Below are surface energy and mean nearest-neighbour distance of 10 films that contain sulfur. All values were calculated with Stillinger-Weber in LAMMPS.

```
crystal         crystal structure    film  surface energy (J/m²)  mean nearest-neighbour distance (Å)
Hg4TeSeS2(010)                 Cm  10.8 Å                   0.52                               2.5816
CdHgS2(100)                Pna2_1  14.3 Å                   0.68                               2.5287
ZnHg4S5(11-20)                R3m   8.3 Å                   0.73                               2.4748
Zn3Te2S(100)                I-4m2   6.3 Å                   0.81                               2.5035
Cd3Se2S(100)                I-4m2   8.6 Å                   0.82                               2.5732
Zn3TeSeS(010)                  Cm   8.2 Å                   0.89                               2.4291
CdS(110)              zinc blende  10.4 Å                   0.92                               2.5266
ZnCd2S3(100)                   C2  12.0 Å                   1.00                               2.4190
CdZnS2(11-20)                 R3m   5.9 Å                   1.02                               2.3856
ZnS(110)              zinc blende  13.3 Å                   1.19                               2.3395
```

The mean nearest-neighbour distance is largest for Hg4TeSeS2(010), at 2.5816 Å, and smallest for ZnS(110), at 2.3395 Å. Crystals with a higher surface energy mostly have a smaller mean nearest-neighbour distance. Compare Cd3Se2S(100) and ZnHg4S5(11-20): the surface energy is higher for Cd3Se2S(100) (0.82 J/m², against 0.73 J/m²), but the mean nearest-neighbour distance is larger (2.5732 Å, against 2.4748 Å).